## Outward shift of the neighbours, maximum shift of a host atom and density of states near the Fermi level across point defects in crystals that contain carbon

Calculations with PBEsol, run in the unnamed plane-wave code, supply the outward shift of the neighbours, maximum shift of a host atom and density of states near the Fermi level of the 6 point defects in crystals that contain carbon in the table.

| crystal | crystal structure | defect | mean outward shift of neighbours (Å) | max. shift of a host atom (Å) | DOS within 0.4 eV of the Fermi level (states/eV per atom) |
|---|---|---|---|---|---|
| Ti2CN | Pmmn | C vacancy, cell of 31 atoms | 0.1 | 0.1 | 0.31 |
| Ti3NbCN3 | R3m | Ti vacancy (site 3 of 3), cell of 31 atoms | 0.1 | 0.1 | 0.34 |
| Zr3NbC2N2 | R-3m | Zr-on-Nb antisite, cell of 32 atoms | 0.0 | 0.0 | 0.30 |
| Si2GeSnC2 | P3m1 | C vacancy (next to 1 Si), cell of 23 atoms | -0.1 | 0.1 | 0.26 |
| Si4GeC | P3m1 | Si-on-Ge antisite, cell of 24 atoms | 0.0 | 0.0 | 0.14 |
| Si5C3 | P3m1 | Si vacancy (site 3 of 5), cell of 31 atoms | 0.0 | 0.4 | 0.11 |

A larger outward shift of the neighbours usually goes with a higher density of states near the Fermi level, although the trend is not strict. One exception involves the Si vacancy in Si5C3 and the C vacancy in Si2GeSnC2. Although the Si vacancy in Si5C3 has the larger outward shift of the neighbours, with 0.0 Å against -0.1 Å, its density of states near the Fermi level of 0.11 states/eV per atom is lower than that of the C vacancy in Si2GeSnC2, 0.26 states/eV per atom. Of all entries, the Ti vacancy in Ti3NbCN3 shows the highest density of states near the Fermi level (0.34 states/eV per atom), while the Si vacancy in Si5C3 shows the lowest (0.11 states/eV per atom).